## Density of states near the Fermi level, Fermi velocity and volume per atom of crystals with the fluorite structure

For 8 crystals with the fluorite structure, the table gives the density of states near the Fermi level, Fermi velocity and volume per atom that PBEsol calculations in the unnamed plane-wave code yield.

```
crystal  DOS within 0.2 eV of the Fermi level (states/eV per atom)  mean Fermi velocity (×10⁵ m/s)  volume per atom (Å³)
ScH2                                                          0.23                             5.7                 8.795
YH2                                                           0.23                             6.3                11.400
LaH2                                                          0.32                             5.1                14.596
IrO2                                                          0.47                             4.6                 9.778
AuSn2                                                         0.53                             9.6                24.821
LuBr2                                                         0.86                             3.6                25.957
HfCl2                                                         1.26                             2.1                19.259
NiMo2                                                         1.26                             3.6                15.324
```

In most cases, a crystal with a higher density of states near the Fermi level also shows a larger volume per atom. NiMo2 runs against this tendency: its density of states near the Fermi level is higher than that of AuSn2 (1.26 states/eV per atom against 0.53 states/eV per atom), yet its volume per atom is smaller (15.324 Å³ against 24.821 Å³).